### The band gap and effective electron mass of crystals that contain germanium from calculation

Here we turn to 8 crystals that contain germanium. Their band gap and effective electron mass, as listed in the table, come from calculations with PBE+D3(BJ) performed in SIESTA 5.4.2. Before these calculations, all structures were relaxed with PBEsol.

| crystal | structure | band gap (eV) | electron mass (mₑ) |
|---|---|---|---|
| MgGa2GeN4 | I-4 | 2.03 | 0.184 |
| Na4GeO4 | P-1 | 2.96 | 0.399 |
| Si3Ge3N8 | C2 | 3.11 | 0.435 |
| SiGe3O8 | C2/m | 2.05 | 0.281 |
| SiGe5N8 | R-3m | 2.15 | 0.402 |
| Si2GeSnO8 | Pm | 2.11 | 0.326 |
| Ge2SiN4 | Pm | 3.05 | 0.378 |
| SiGeSnN4 | Pm | 1.81 | 0.298 |

Where the band gap is larger, the effective electron mass is usually larger too. A comparison of Ge2SiN4 with SiGe5N8 runs the other way. With 3.05 eV against 2.15 eV, the band gap of Ge2SiN4 is larger, while its effective electron mass, 0.378 mₑ against 0.402 mₑ, is smaller. Within this set, Si3Ge3N8 shows the largest effective electron mass and MgGa2GeN4 the smallest.